This table gives computed volume per atom, density and formation energy for 10 crystals of space group R3m. The calculations used MACE-MPA-0 as implemented in MACE.

```
crystal,volume per atom (Å³),density (g/cm³),formation energy (eV/atom)
Ca2TeSe,40.667,2.927,-1.6084
Si8SnC,19.791,2.982,0.2528
NaCuBrCl,23.834,3.517,-1.0062
GaIn3P4,25.322,4.411,-0.2554
Ba4GeTe4Se,39.344,5.112,-1.4321
Ge3Sn,26.182,5.337,0.0395
Ga2B2Sb3P,21.457,5.391,0.1310
TiNbSiC,13.697,5.482,-0.6548
CoNiSi2Ge2,14.367,6.146,-0.2898
Co3Ni2Pd2,12.432,9.675,0.0780
```

Ca2TeSe has the largest volume per atom in the table, at 40.667 Å³. Co3Ni2Pd2 has the smallest, at 12.432 Å³. Crystals with a larger volume per atom tend to have a lower density. The trend is not strict. Compare Ge3Sn with Si8SnC. The volume per atom is larger for Ge3Sn (26.182 Å³ against 19.791 Å³). The density is higher for Ge3Sn (5.337 g/cm³ against 2.982 g/cm³). Ge3Sn is denser than Si8SnC despite its larger volume per atom. The reason is the mean atomic mass, which is 84.15 u for Ge3Sn and 35.54 u for Si8SnC. Since density is this mass divided by the volume per atom, the heavier atoms outweigh the extra room. The 3 crystals that contain silicon have a mean volume per atom of 15.952 Å³. The remaining crystals average 27.034 Å³.